### Crystals that contain cadmium compared by band gap and density

The table lists the band gap and density of 9 crystals that contain cadmium, calculated with PBEsol in VASP.

| crystal | structure | band gap (eV) | density (g/cm³) |
|---|---|---|---|
| Mg3Zn2BeCd2S8 | Cmm2 | 2.33 | 3.4 |
| Mg5CdTe6 | Cm | 1.96 | 4.1 |
| BaCdAs2O7 | P-1 | 2.57 | 5.3 |
| ZnCdSe2 | Pmn2_1 | 0.73 | 5.5 |
| VCd2BO6 | R3 | 2.12 | 5.7 |
| CdSe | P3_121 | 0.22 | 6.5 |
| CdSn2PbTe3Se | Pmmm | 0.00 | 7.2 |
| ZnCd3Sn2O8 | Pm | 0.47 | 7.4 |
| Cd2PbO4 | Pbam | 0.00 | 8.8 |

Sorted by band gap, the crystals fall roughly into the reverse order by density. A larger band gap usually comes with a lower density. The tendency does not hold for BaCdAs2O7 and Mg3Zn2BeCd2S8. The band gap of BaCdAs2O7, 2.57 eV, is larger than that of Mg3Zn2BeCd2S8, 2.33 eV, but its density, 5.3 g/cm³, is higher than the 3.4 g/cm³ of Mg3Zn2BeCd2S8.